Calculations with GFN1-xTB in tblite gave the lattice parameter a and lattice parameter b listed here for 6 crystals of space group Pmmm. The mean atomic mass needed no calculation beyond the formula.

| crystal | a (Å) | mean atomic mass (u) | b (Å) |
|---|---|---|---|
| V4CN3 | 2.875 | 32.2 | 4.0683 |
| Ti3MoN4 | 2.980 | 36.9 | 4.1446 |
| Ti4CN3 | 2.981 | 30.7 | 4.2059 |
| HfTi3C2N2 | 3.097 | 46.8 | 4.2205 |
| Ti2CN | 3.000 | 30.4 | 4.2270 |
| Al2AsP | 3.633 | 40.0 | 5.0999 |

- The smallest lattice parameter b in the table belonged to V4CN3 (4.0683 Å), the largest to Al2AsP (5.0999 Å).
- Crystals with a larger lattice parameter a mostly had a larger lattice parameter b as well.
- One exception was HfTi3C2N2: its lattice parameter a was larger than that of Ti2CN (3.097 Å against 3.000 Å), yet its lattice parameter b was smaller (4.2205 Å against 4.2270 Å).